Below are PBE values of band gap and lattice parameter a for 6 crystals with the rock-salt structure that contain sulfur, obtained with VASP.

| crystal | band gap (eV) | a (Å) |
|---|---|---|
| SbS | 0.00 | 5.808 |
| ZnS | 0.00 | 5.106 |
| CaS | 2.38 | 5.718 |
| BiS | 0.00 | 5.953 |
| SnS | 0.52 | 5.843 |
| PbS | 0.50 | 6.005 |

Band gap and lattice parameter a show no clear relation in this table.